## Table of calculated longitudinal speed of sound, band gap and shear modulus: crystals that contain tellurium

For 10 crystals that contain tellurium, the longitudinal speed of sound, band gap and shear modulus were calculated with r2SCAN using VASP, and the results are given in the table.

\begin{tabular}{lrrrr}
\hline
crystal & structure & longitudinal speed of sound (km/s) & band gap (eV) & shear modulus (GPa) \\
\hline
Sn4TeSe2S & Pmmm & 3.756 & 0.00 & 23.2 \\
AgInTe2 & P4/mmm & 3.493 & 0.00 & 24.4 \\
SnTe & CsCl type & 2.789 & 0.00 & 9.3 \\
LaTe & CsCl type & 3.678 & 0.00 & 27.8 \\
GeSnTe2 & P4/mmm & 3.875 & 0.00 & 35.2 \\
Sn3TeSeS & P3m1 & 3.159 & 0.28 & 18.2 \\
HgTe & P3\_121 & 1.801 & 0.89 & 9.8 \\
Cd4Te3S & Pmm2 & 3.410 & 0.93 & 14.9 \\
SiTe2 & I-42d & 2.693 & 1.36 & 11.5 \\
GaBiTeO6 & P312 & 5.813 & 2.83 & 68.5 \\
\hline
\end{tabular}

Within this set, the band gap cannot be inferred from the longitudinal speed of sound, as no clear trend connects the two. When the table is divided into the 4 crystals that contain tin and the others, mean band gaps of 0.07 eV and 1.00 eV are found, respectively.